Below are 15 crystals that contain tellurium with their band gap, shear modulus, density and bulk modulus, calculated with rVV10 using the unnamed plane-wave code.

```
crystal              band gap (eV)  shear modulus (GPa)  density (g/cm³)  bulk modulus (GPa)
WMoTe4 (P-6m2)                 0.7                   28              8.2               40.44
PTeI (P3m1)                    0.7                   17              5.2               30.32
As2Te2Se (R-3m)                0.2                   23              5.8               37.59
ZrTe2 (Pa-3)                   0.0                   22              6.1               62.68
In2Bi2Sb2Te9 (C2/m)            0.0                   14              6.6               33.57
Sn3TeSe8 (R-3m)                0.0                   15              5.6               30.44
NbWTe4 (P-6m2)                 0.0                   23              8.0               38.94
TaWTe4 (P-3m1)                 0.0                   24              8.8               39.12
VCrTe4 (P-3m1)                 0.0                   16              6.4               38.88
VTe2 (Pa-3)                    0.0                   40              6.4               59.69
NbTeSe (P-3m1)                 0.0                   22              6.5               38.96
Ge3Sn5Te4 (Cm)                 0.0                   14              5.3               32.44
ZrTe2 (CdI2 type)              0.0                   20              6.1               30.24
ReWTeS3 (P2_1/m)               0.0                   27              8.0               46.81
MoTeSe (Pmn2_1)                0.0                   22              6.7               40.98
```

On the whole, the bulk modulus and the shear modulus rise together, though not in every case. ZrTe2 (Pa-3) and WMoTe4 go against this. ZrTe2 (Pa-3) has the higher bulk modulus (62.68 GPa against 40.44 GPa), yet its shear modulus is lower (22 GPa against 28 GPa).